## A table of minimum direct gaps for crystals that contain gallium

The table below collects the minimum direct gaps for 17 crystals that contain gallium, computed with PBE in GPAW. One column doesn't come from the calculations at all. The mean atomic mass follows directly from each formula.

```
crystal                minimum direct gap (eV)  mean atomic mass (u)
Cs2GaTlI3F3 (R3m)                          1.3                    98
Ga4SbAs2P (I-42m)                          0.2                    73
Ga4SbAsP2 (Pmm2)                           0.3                    67
Ga3As2P (I-4m2)                            0.6                    65
GaCuAsCl (I2_12_12_1)                      0.3                    61
GaBSbP (P3m1)                              0.8                    58
GaB2As3 (Imm2)                             0.8                    53
Y6ScGaN8 (C2/m)                            0.6                    48
Sc2GaInS6 (Cm)                             1.7                    47
Y4Sc2GaInN8 (Pm)                           0.8                    46
AlGa2P3 (I-4m2)                            1.8                    43
AlGa5N6 (P3m1)                             1.9                    38
ScAl2GaS6 (R3)                             1.9                    36
GaBP2 (P3m1)                               0.9                    36
ScAl2Ga3N6 (Cm)                            2.7                    33
ScAl2GaN4 (Cm)                             3.2                    28
GaAl3N4 (P3m1)                             3.1                    26
```

Of all the crystals here, ScAl2GaN4 gives the largest minimum direct gap, 3.2 eV, and Ga4SbAs2P the smallest minimum direct gap, 0.2 eV. Most of the time, the crystal with the larger minimum direct gap is the one with the lower mean atomic mass. Take Cs2GaTlI3F3 and Y6ScGaN8, though. The minimum direct gap of Cs2GaTlI3F3 is larger, 1.3 eV to 0.6 eV, but its mean atomic mass, at 98 u, is higher than the 48 u of Y6ScGaN8.